Using the unnamed code at the r2SCAN+rVV10 level, the distance to the site's neighbours and change in volume per atom were obtained for 10 point defects in crystals that contain oxygen. They are listed below.

<table>
<tr><th>crystal</th><th>crystal structure</th><th>defect</th><th>mean distance to neighbours (Å)</th><th>change in volume (%)</th></tr>
<tr><td>BaAl2O4</td><td>P6_322</td><td>S-doped, cell of 42 atoms</td><td>2.23</td><td>4.27</td></tr>
<tr><td>Ta2O5</td><td>Pmmn</td><td>25% Pt</td><td>1.96</td><td>-1.09</td></tr>
<tr><td>BaBiO3</td><td>C2/m</td><td>12.5% As</td><td>1.89</td><td>-2.67</td></tr>
<tr><td>YGaO3</td><td>P6_3cm</td><td>Pb-doped, cell of 30 atoms</td><td>2.26</td><td>4.17</td></tr>
<tr><td>MgGeSn4O6</td><td>Pmm2</td><td>N-doped, cell of 24 atoms</td><td>2.04</td><td>-0.24</td></tr>
<tr><td>MgCu2O3</td><td>Pmmn</td><td>F-doped, cell of 48 atoms</td><td>2.07</td><td>0.50</td></tr>
<tr><td>CoPdO2</td><td>R-3m</td><td>25% Fe</td><td>1.93</td><td>-0.46</td></tr>
<tr><td>MoO3</td><td>P2_1/m</td><td>4.17% F</td><td>2.04</td><td>-0.27</td></tr>
<tr><td>LiNbO3</td><td>R3c</td><td>Ge-doped, cell of 40 atoms</td><td>2.24</td><td>3.24</td></tr>
<tr><td>SiO2</td><td>P4_2/mnm</td><td>F-doped, cell of 24 atoms</td><td>1.98</td><td>4.43</td></tr>
</table>

Pb-doped YGaO3 has the largest distance to the site's neighbours in the table (2.26 Å) and BaBiO3 with 12.5% As the smallest (1.89 Å). On the whole, the change in volume per atom is larger where the distance to the site's neighbours is larger. F-doped MgCu2O3 and F-doped SiO2 go against this: F-doped MgCu2O3 has the larger distance to the site's neighbours (2.07 Å against 1.98 Å), yet its change in volume per atom is smaller (0.50 % against 4.43 %).